## Data brief: density of states near the Fermi level and maximum atomic spin moment of point defects in crystals that contain rhodium

Using r2SCAN in the unnamed plane-wave code, the density of states near the Fermi level and maximum atomic spin moment were calculated for 10 point defects in crystals that contain rhodium, and the results are tabulated below.

| crystal | crystal structure | defect | DOS within 0.4 eV of the Fermi level (states/eV per atom) | max. spin moment of an atom (μB) |
|---|---|---|---|---|
| Rh | fcc | Fe-doped, cell of 27 atoms | 1.305 | 3.361 |
| CrRh3 | Cu3Au type | 16.7% Pt | 1.033 | 2.812 |
| CoRh | WC type | 12.5% Ni, +2% biaxial strain in the (0001) plane | 0.828 | 2.202 |
| Ti2Rh | I4/mmm | Mn-doped, cell of 27 atoms | 0.600 | 3.738 |
| MnRhSb | half-Heusler | Si-doped, cell of 24 atoms | 0.583 | 4.239 |
| CuRh2Si | Heusler | Ni-doped, cell of 32 atoms | 0.447 | 0.952 |
| TaAl5Rh4 | P4/mmm | Co-doped, cell of 40 atoms | 0.287 | 2.150 |
| Rh2WO6 | P4_2/mnm | Cr-doped, cell of 36 atoms | 0.251 | 2.039 |
| K2RhF6 | P-3m1 | H interstitial, cell of 28 atoms | 0.244 | 0.495 |
| Rh3Si2 | P-3m1 | Fe-doped, cell of 30 atoms | 0.238 | 1.969 |

The largest maximum atomic spin moment belongs to Si-doped MnRhSb and the smallest maximum atomic spin moment to the H interstitial in K2RhF6. Where the density of states near the Fermi level is higher, the maximum atomic spin moment is mostly larger too. For CrRh3 with 16.7% Pt and Si-doped MnRhSb the order is different: CrRh3 with 16.7% Pt has the higher density of states near the Fermi level (1.033 states/eV per atom versus 0.583 states/eV per atom), while its maximum atomic spin moment (2.812 μB) is smaller than that of Si-doped MnRhSb (4.239 μB).